The table below lists the maximum zone-centre phonon frequency without LO shift, Young's modulus and mean nearest-neighbour distance of 19 crystals of space group Cmmm, as calculated with SevenNet-l3i5 in SevenNet. The mean atomic mass is given by the composition and is therefore independent of the calculations reported here.

| crystal | max. phonon at Γ, no LO shift (cm⁻¹) | Young's modulus (GPa) | mean atomic mass (u) | mean nearest-neighbour distance (Å) |
|---|---|---|---|---|
| La2CdCu2 | 165.20 | 37.09 | 103.5 | 2.85 |
| NbW | 181.70 | 143.92 | 138.4 | 2.80 |
| Cu5AgPt2 | 221.45 | 151.21 | 102.0 | 2.63 |
| TiMo | 225.19 | 82.70 | 71.9 | 2.73 |
| Mn3Zn4Pt | 246.19 | 79.93 | 77.7 | 2.65 |
| Al8CoCuRh2Ru4 | 374.73 | 164.41 | 59.3 | 2.57 |
| Co3PdSi8 | 380.26 | 84.36 | 42.3 | 2.31 |
| ZrHfN | 473.16 | 151.91 | 94.6 | 2.25 |
| ZrTi2C | 677.81 | 77.10 | 49.7 | 2.15 |
| Ir3RuO8 | 687.80 | 208.54 | 67.1 | 1.98 |
| HfTi2TaO8 | 689.65 | 230.60 | 48.6 | 2.01 |
| Ba2SrSn3O9 | 690.72 | 217.22 | 57.5 | 2.25 |
| NbBiO4 | 707.69 | 141.99 | 61.0 | 2.07 |
| PtRuO4 | 728.06 | 225.98 | 60.0 | 1.99 |
| VGeO4 | 736.71 | 285.05 | 31.3 | 1.91 |
| TiMnO4 | 755.17 | 231.72 | 27.8 | 1.94 |
| NbV3O8 | 767.58 | 176.75 | 31.1 | 1.96 |
| Mn2InB2 | 889.39 | 159.94 | 49.3 | 2.10 |
| W2MoO9 | 974.88 | 243.38 | 50.6 | 1.93 |

Among all entries, the maximum zone-centre phonon frequency without LO shift is highest for W2MoO9, with 974.88 cm⁻¹, and lowest for La2CdCu2, with 165.20 cm⁻¹. In general, the larger the mean nearest-neighbour distance, the lower the maximum zone-centre phonon frequency without LO shift, with some exceptions.

Mn2InB2 and Ir3RuO8 form an exception: the larger mean nearest-neighbour distance belongs to Mn2InB2 (2.10 Å, compared with 1.98 Å), whereas its maximum zone-centre phonon frequency without LO shift (889.39 cm⁻¹) is higher than that of Ir3RuO8 (687.80 cm⁻¹). Averaged over the 9 crystals that contain oxygen, the maximum zone-centre phonon frequency without LO shift is 748.70 cm⁻¹. For the remaining crystals the mean is 383.51 cm⁻¹.